Using LDA (VWN) in FLEUR MaX-R8.1, we computed the band gaps of 10 crystals of two elements. The table summarizes what came out. Before these calculations, all structures had been relaxed with PBE+D3(BJ). Do not count the mean atomic mass among the computed results. It is fixed by the formula. Expect band gaps from LDA (VWN) to be smaller than measured values in most cases.

```
crystal	structure	mean atomic mass (u)	band gap (eV)
SiS2	P4_2/nmc	30.7	1.36
In2S3	P-3m1	65.2	0.32
InS	NiAs type	73.4	0.00
Ga3Au	P6_3/mmc	101.5	0.00
CoSe	P4/nmm	69.0	0.00
ZrCl4	P2/c	46.6	3.45
NiO2	R-3m	30.2	0.82
In3Ag7	P3m1	110.0	0.00
SnS2	I-42d	60.9	1.39
TiSe2	CdI2 type	68.6	0.00
```

The table shows an inverse tendency between band gap and mean atomic mass. A larger band gap mostly comes with a lower mean atomic mass. When ZrCl4 and NiO2 are compared, the tendency is reversed: ZrCl4 has the larger band gap, 3.45 eV against 0.82 eV, yet its mean atomic mass is higher, 46.6 u against 30.2 u.